# Calculated mean nearest-neighbour distance and surface energy of films with (11-20) faces that contain phosphorus

The following table gives mean nearest-neighbour distance and surface energy for each of 13 films with (11-20) faces that contain phosphorus, as calculated at the SevenNet-0 level in SevenNet 0.13.0.

| crystal | crystal structure | film | mean nearest-neighbour distance (Å) | surface energy (J/m²) |
|---|---|---|---|---|
| In2SbP(11-20) | R3m | 6.7 Å | 2.64 | 0.339 |
| Al2In3As4P(11-20) | R3m | 4.2 Å | 2.51 | 0.370 |
| AlInAsP(11-20) | R3m | 8.2 Å | 2.42 | 0.557 |
| Al4SbAs2P(11-20) | R3m | 4.1 Å | 2.42 | 0.433 |
| AlGa3AsP3(11-20) | R3m | 5.8 Å | 2.36 | 0.697 |
| Ga3InP4(11-20) | P3m1 | 4.0 Å | 2.35 | 0.492 |
| AlGa2AsP2(11-20) | P3m1 | 4.0 Å | 2.35 | 0.549 |
| GaP(11-20) | wurtzite | 7.7 Å | 2.34 | 0.641 |
| GaAlP2(11-20) | P3m1 | 3.9 Å | 2.32 | 0.604 |
| Al2PN(11-20) | R-3m | 6.3 Å | 2.02 | 0.432 |
| B2SbP(11-20) | P3m1 | 5.2 Å | 1.96 | 0.552 |
| B4AsPN2(11-20) | R3m | 7.4 Å | 1.66 | -0.161 |
| B2PN(11-20) | R3m | 5.8 Å | 1.58 | -0.148 |

The highest surface energy in the table belongs to AlGa3AsP3(11-20), at 0.697 J/m², and the lowest to B4AsPN2(11-20), at -0.161 J/m². The surface energy does not follow the mean nearest-neighbour distance in any evident way for this set of crystals. The mean surface energy is 0.523 J/m² for the crystals outside the group of 3 that contain nitrogen, and 0.041 J/m² within that group.